The table below lists 20 point defects in crystals that contain strontium with their substitution energy and change in volume per atom. All values were calculated with PET-OMat-S+D3(BJ) in UPET 0.3.1.

```
crystal        crystal structure                                                                defect  substitution energy (eV)  change in volume (%)
Sr2ZrSnO6                   I4/m                                            Pb-doped, cell of 30 atoms                     4.219                 0.270
SrSc2O4                     Cmcm                                            Lu-doped, cell of 42 atoms                    -0.256                 0.878
NaSrIn3P4                  P-43m                                            Cd-doped, cell of 36 atoms                     0.551                 0.600
Sr2ZrHfO6                   I4/m                                             Y-doped, cell of 30 atoms                     0.607                -1.377
SrHfSb2Te2                  P4mm                                            Sn-doped, cell of 24 atoms                     0.207                -0.119
SrSi2                     P4_332                                            Ge-doped, cell of 24 atoms                    -0.069                 0.668
SrLaAlO4                    I4mm                                            Pb-doped, cell of 35 atoms                     8.409                 5.468
SrMgSe2                     R-3m  Rb-doped, −1.5% biaxial strain in the (0001) plane, cell of 28 atoms                     2.758                 1.222
BaSrTi2O6                     Cm                                            Ca-doped, cell of 40 atoms                     0.061                -1.274
SrF2                      I4/mmm  Pb-doped, −2.25% biaxial strain in the (001) plane, cell of 24 atoms                     4.803                 0.639
Sr2GeS4                   P2_1/m                                            Pb-doped, cell of 28 atoms                     3.540                 0.008
SrBe3O4                    P-62c                                             K-doped, cell of 48 atoms                     3.453                 0.374
Sr2NbAlO6                  Fm-3m                                            Pb-doped, cell of 40 atoms                     7.949                 4.353
Sr3Ti2O7                  I4/mmm                                            Sb-doped, cell of 48 atoms                     5.301                 1.058
Sr2Ti3O8                    C2/m                                            In-doped, cell of 26 atoms                     6.431                 3.493
SrSe                   rock salt                                             S-doped, cell of 32 atoms                    -0.337                -0.634
Sr                           fcc                                            Ca-doped, cell of 27 atoms                     0.070                -0.943
Ba3SrH6Se12N2                P-6                                             P-doped, cell of 24 atoms                     0.725                -0.402
SrTiO3          cubic perovskite                                            Sb-doped, cell of 35 atoms                     5.397                 1.576
SrZrO3                      Imma                                            Hf-doped, cell of 30 atoms                    -0.470                -0.332
```

Pb-doped SrLaAlO4 has the highest substitution energy of all entries (8.409 eV), while Hf-doped SrZrO3 has the lowest (-0.470 eV). Crystals with a higher substitution energy mostly have a larger change in volume per atom as well. P-doped Ba3SrH6Se12N2 and Lu-doped SrSc2O4 go against this tendency. With a substitution energy of 0.725 eV, P-doped Ba3SrH6Se12N2 is above Lu-doped SrSc2O4 (-0.256 eV), while the change in volume per atom of P-doped Ba3SrH6Se12N2, -0.402 %, is smaller than that of Lu-doped SrSc2O4, 0.878 %. The tendency also breaks down for Y-doped Sr2ZrHfO6 and Ge-doped SrSi2. Although Y-doped Sr2ZrHfO6 has a higher substitution energy than Ge-doped SrSi2, 0.607 eV versus -0.069 eV, its change in volume per atom of -1.377 % is smaller than the 0.668 % of Ge-doped SrSi2.